We take 12 crystals that contain oxygen and compare their effective electron mass and band gap, calculated with PBE using the unnamed plane-wave code. Mean atomic mass is read off the composition, so it is not a result of the runs.

```
crystal     structure  electron mass (mₑ)  band gap (eV)  mean atomic mass (u)
CsLaHf2O6        Amm2                0.76            3.4                 72.48
ZrHf3O8         P-42m                0.91            4.4                 62.89
WO3            P6/mmm                0.26            0.7                 57.96
Ba2CaTeO6       Fm-3m                0.47            3.1                 53.83
Zr3HfO8            P1                1.64            3.7                 48.35
SiSn3O8          Pmmm                0.19            0.8                 42.68
MgZn6O7          C2/m                0.19            1.1                 37.76
CsLiCrO4        F-43m                3.52            2.9                 36.55
La2ScAl3O9      P-3m1                0.88            2.1                 36.51
SnCO4            P2_1                0.49            1.6                 32.45
Si2GeSnO8          Pm                0.31            2.0                 31.29
ScAlSi2O7          C2                1.72            4.6                 21.83
```

As the band gap goes up, the effective electron mass mostly goes up with it. Take ZrHf3O8 and CsLiCrO4: the band gap is larger for ZrHf3O8 (4.4 eV against 2.9 eV), but the effective electron mass is smaller (0.91 mₑ against 3.52 mₑ).

With PBE, calculated band gaps tend to come out smaller than the measured values.